# Mean nearest-neighbour distance and lattice parameter c across crystals of the CdI2 type

The following table gives mean nearest-neighbour distance and lattice parameter c for 7 crystals of the CdI2 type. The values were obtained from SevenNet-l3i5+D3(BJ) calculations performed with SevenNet. Mean atomic mass is included as a quantity fixed by the formula, independent of the calculations.

```
crystal	mean nearest-neighbour distance (Å)	mean atomic mass (u)	c (Å)
SnO2	2.12	50	4.4491
PtS2	2.40	86	4.8108
MgCl2	2.50	32	5.7264
ZrS2	2.56	52	5.7490
HfSe2	2.67	112	6.1382
CdI2	3.00	122	6.8025
PbI2	3.24	154	6.9918
```

In this table, mean nearest-neighbour distance and lattice parameter c place the crystals in an identical order. In terms of mean nearest-neighbour distance, PbI2 (3.24 Å) and SnO2 (2.12 Å) mark the two ends of the range.